The values in this table come from PET-OMAD-S calculations in UPET 0.3.1 and cover the mean nearest-neighbour distance, minimum optical phonon frequency and density of 15 crystals that contain fluorine.

```
crystal,structure,mean nearest-neighbour distance (Å),min. optical phonon at Γ (cm⁻¹),density (g/cm³)
CaF2,fluorite,2.3465,250.23,3.259
Mg3NF3,Pm-3m,2.1089,189.20,3.185
Ni2NF,P-4m2,1.8660,164.36,6.273
MgPdF6,R-3,1.9266,129.99,4.136
Cs2NaInF6,Fm-3m,2.3296,68.82,4.909
Rb2NaRhF6,Fm-3m,2.2142,62.42,4.465
SrIF,P4/nmm,2.7837,54.53,4.923
PbClF,half-Heusler,2.8135,34.02,6.335
MgF2,rutile,1.9899,-31.97,3.140
ZnF2,P4_2/mnm,2.0275,-42.41,4.922
KNaZn2F6,Fm-3m,2.1787,-101.45,3.909
ScF3,Fm-3m,2.2799,-203.38,4.639
SbF3,Fm-3m,2.4262,-206.28,6.750
Li2ClF,P4/mmm,2.2922,-261.39,2.230
HfMoO4F2,Pmmm,1.9136,-277.75,5.054
```

- Of all entries, CaF2 reaches the highest minimum optical phonon frequency (250.23 cm⁻¹), while HfMoO4F2 shows the lowest (−277.75 cm⁻¹).
- In this table, the density and the minimum optical phonon frequency show no clear relation.
- The density hardly separates Mg3NF3 (3.185 g/cm³) from MgF2 (3.140 g/cm³), while the minimum optical phonon frequency does: 189.20 cm⁻¹ against −31.97 cm⁻¹.

The phonon frequencies below follow the usual convention, in which a negative sign marks an imaginary frequency. An imaginary frequency indicates that the structure is not stable as it stands.